The table we put together listed the Debye temperature, elastic constant C44 and mean nearest-neighbour distance of 11 crystals of space group Fm-3m, all calculated with r2SCAN in the unnamed code.

<table>
<tr><th>crystal</th><th>elastic Debye temperature (K)</th><th>C44 (GPa)</th><th>mean nearest-neighbour distance (Å)</th></tr>
<tr><td>AcLa7</td><td>131.48</td><td>17</td><td>3.7689</td></tr>
<tr><td>Cs2InBiBr6</td><td>123.97</td><td>3</td><td>3.1446</td></tr>
<tr><td>CoPt7</td><td>271.34</td><td>98</td><td>2.7651</td></tr>
<tr><td>Ba2AlOsSe6</td><td>220.70</td><td>24</td><td>2.7104</td></tr>
<tr><td>Cs2WCl6</td><td>132.66</td><td>8</td><td>2.6622</td></tr>
<tr><td>K2WCl6</td><td>176.68</td><td>11</td><td>2.6122</td></tr>
<tr><td>MnFeNi6</td><td>520.05</td><td>150</td><td>2.4965</td></tr>
<tr><td>BaLaZr2O6</td><td>410.61</td><td>34</td><td>2.2631</td></tr>
<tr><td>KLaZr2O6</td><td>572.25</td><td>74</td><td>2.2405</td></tr>
<tr><td>Ba2AlRuO6</td><td>560.10</td><td>133</td><td>2.1314</td></tr>
<tr><td>LiRePb2O6</td><td>306.41</td><td>57</td><td>2.0815</td></tr>
</table>

On the whole, mean nearest-neighbour distance and Debye temperature pulled in opposite directions here. Where the mean nearest-neighbour distance was larger, the Debye temperature was mostly lower. An exception we marked was CoPt7. Its mean nearest-neighbour distance of 2.7651 Å was larger than the 2.6622 Å of Cs2WCl6, but its Debye temperature of 271.34 K came out higher than the 132.66 K of Cs2WCl6. Another case like that was MnFeNi6 versus LiRePb2O6. The mean nearest-neighbour distance of MnFeNi6 came out at 2.4965 Å and that of LiRePb2O6 at 2.0815 Å, so MnFeNi6 was ahead there, but the Debye temperature of MnFeNi6 was higher at 520.05 K, compared with 306.41 K for LiRePb2O6. Looking down the mean nearest-neighbour distance column, AcLa7 came out on top with 3.7689 Å, while LiRePb2O6 was at the other end with 2.0815 Å.